### Formation energy, maximum zone-centre phonon frequency without LO shift and minimum optical phonon frequency of crystals that contain copper: calculated values

Listed below are the formation energy, maximum zone-centre phonon frequency without LO shift and minimum optical phonon frequency of 8 crystals that contain copper. All values were calculated at the MACE-MPA-0 level, with MACE used throughout.

```
crystal	formation energy (eV/atom)	max. phonon at Γ, no LO shift (cm⁻¹)	min. optical phonon at Γ (cm⁻¹)
Mg3Zn2CuO6 (Cm)	-1.9864	549	79.0
Cu2AgSn (P2_1/m)	0.0439	167	62.0
KLi2CuO2 (I4mm)	-1.3988	628	58.2
MgCu7O8 (Pm)	-0.8244	534	41.0
SrMgCuBi2 (P3m1)	-0.3264	239	34.7
Cu4Hg2GeSnO8 (Amm2)	-0.8427	651	-56.4
AlCuRe2 (Pmmm)	0.1981	303	-68.4
Na3Cu3P2 (Pmmm)	0.1305	517	-108.4
```

The highest formation energy in the table is found for AlCuRe2 (0.1981 eV/atom), and the lowest for Mg3Zn2CuO6 (-1.9864 eV/atom). The maximum zone-centre phonon frequency without LO shift and the formation energy are found to change in opposite directions in most cases. Not every pair fits. For Cu4Hg2GeSnO8 the maximum zone-centre phonon frequency without LO shift is 651 cm⁻¹ and the formation energy is -0.8427 eV/atom. For Mg3Zn2CuO6 they are 549 cm⁻¹ and -1.9864 eV/atom. The formation energy of Cu4Hg2GeSnO8 is higher, although its maximum zone-centre phonon frequency without LO shift is higher. When the crystals are divided according to whether they contain oxygen, mean formation energies of -1.2631 eV/atom (for the 4 that do) and 0.0115 eV/atom (for the others) are found. Negative entries in the phonon frequency table denote imaginary frequencies. Their presence indicates that the structure is unstable in the form considered. It should be kept in mind that the synthesis of all these crystals is not demonstrated by such calculations, and some are known only on paper.